Computed formation energy and mean nearest-neighbour distance of crystals of two elements

For 14 crystals of two elements, the formation energy and mean nearest-neighbour distance were calculated at the PET-OMat-S level in UPET. The results are tabulated below. The mean atomic mass column was taken from the formula, not from the calculations.

\begin{tabular}{lrrr}
\hline
crystal & mean atomic mass (u) & formation energy (eV/atom) & mean nearest-neighbour distance (Å) \\
\hline
Co3Ir (R-3m) & 92.25 & 0.072 & 2.507 \\
AlNi (Amm2) & 42.84 & -0.472 & 2.465 \\
Co5Ru (P2/m) & 65.96 & 0.109 & 2.491 \\
LiAg (I4\_1/amd) & 57.41 & -0.227 & 2.811 \\
LuTe (WC type) & 151.28 & -1.122 & 3.056 \\
Cu3Si (Fm-3m) & 54.68 & -0.008 & 2.501 \\
Fe5Pt (P4/mmm) & 79.05 & -0.049 & 2.501 \\
IrRu (WC type) & 146.64 & -0.026 & 2.689 \\
TaCu (P4/nmm) & 122.25 & 0.129 & 2.660 \\
AgW3 (Cu3Au type) & 164.85 & 0.527 & 2.839 \\
NiS (P4\_2/mmc) & 45.38 & -0.351 & 2.196 \\
TiPd (P4/nmm) & 77.14 & -0.527 & 2.627 \\
Co3Cu4 (R-3m) & 61.57 & 0.121 & 2.500 \\
NbN (P6\_3/mmc) & 53.46 & -0.918 & 2.231 \\
\hline
\end{tabular}

Of all entries, LuTe had the largest mean nearest-neighbour distance (3.056 Å) and NiS the smallest (2.196 Å). As a rule, where the mean nearest-neighbour distance was larger, the mean atomic mass was higher too. LiAg and Co3Ir went against this trend. LiAg had the larger mean nearest-neighbour distance of the two (2.811 Å against 2.507 Å), yet its mean atomic mass was lower: 57.41 u against 92.25 u. Another departure from the tendency was recorded for Cu3Si against Co5Ru. Although Cu3Si had the larger mean nearest-neighbour distance of the two (2.501 Å versus 2.491 Å), its mean atomic mass was lower than that of Co5Ru (54.68 u versus 65.96 u). The mean nearest-neighbour distance of LiAg (2.811 Å) was close to that of AgW3 (2.839 Å), while the mean atomic mass differed markedly, at 57.41 u and 164.85 u.